For 6 crystals that contain tellurium, the densities of states near the Fermi level were computed at the LDA level in GPAW and are listed here. Structure relaxation had been done in advance, with PBEsol. The mean atomic mass needed no calculation beyond the formula.

| crystal | structure | DOS within 0.2 eV of the Fermi level (states/eV per atom) | mean atomic mass (u) |
|---|---|---|---|
| Sb2Te3 | I4_1md | 0.201 | 125 |
| InAuTeSe | P4mm | 0.425 | 130 |
| ZnSnTe2 | I4/mcm | 0.456 | 110 |
| InSbTe2S | Cm | 0.475 | 105 |
| Ga2GeTe4 | I-4m2 | 0.587 | 103 |
| GeTeSe4 | Cmmm | 0.693 | 86 |

The density of states near the Fermi level and the mean atomic mass mostly moved in opposite directions: where the density of states near the Fermi level was higher, the mean atomic mass was usually lower. An exception to this was found in InAuTeSe compared with Sb2Te3: 0.425 states/eV per atom against 0.201 states/eV per atom for the density of states near the Fermi level, which is higher for InAuTeSe, but 130 u against 125 u for the mean atomic mass, which is higher for InAuTeSe. The density of states near the Fermi level ranged from 0.201 states/eV per atom for Sb2Te3 to 0.693 states/eV per atom for GeTeSe4.